Calculated mean nearest-neighbour distance, shear modulus and minimum optical phonon frequency: crystals of space group P2/m

Here 10 crystals of space group P2/m are listed with mean nearest-neighbour distance, shear modulus and minimum optical phonon frequency. These values were calculated in UPET with PET-OMAD-S.

```
crystal    mean nearest-neighbour distance (Å)  shear modulus (GPa)  min. optical phonon at Γ (cm⁻¹)
Sc2AlInN4                                 2.18                  121                            154.2
Y2ScAlN4                                  2.24                  109                            -42.2
Au3PtSn4                                  2.76                   28                             41.2
Nb2PNO                                    2.16                   47                            -60.2
YIn5N6                                    2.31                   92                            100.7
In4Cu3Au                                  2.59                   13                             34.5
BaCaSi4                                   2.62                   35                            106.5
ZrW3O8                                    1.98                  107                             82.8
Sn3TeSe2                                  3.01                   22                            -44.3
TaW3O8                                    1.97                  127                             88.9
```

Where the shear modulus is higher, the mean nearest-neighbour distance is usually smaller. The tendency fails for Sc2AlInN4 and ZrW3O8. The shear modulus is 121 GPa for Sc2AlInN4 and 107 GPa for ZrW3O8. The mean nearest-neighbour distance is 2.18 Å for Sc2AlInN4 and 1.98 Å for ZrW3O8, so that of Sc2AlInN4 is larger.

A negative value in this table stands for an imaginary phonon frequency. An imaginary frequency means that the structure is not stable in this form.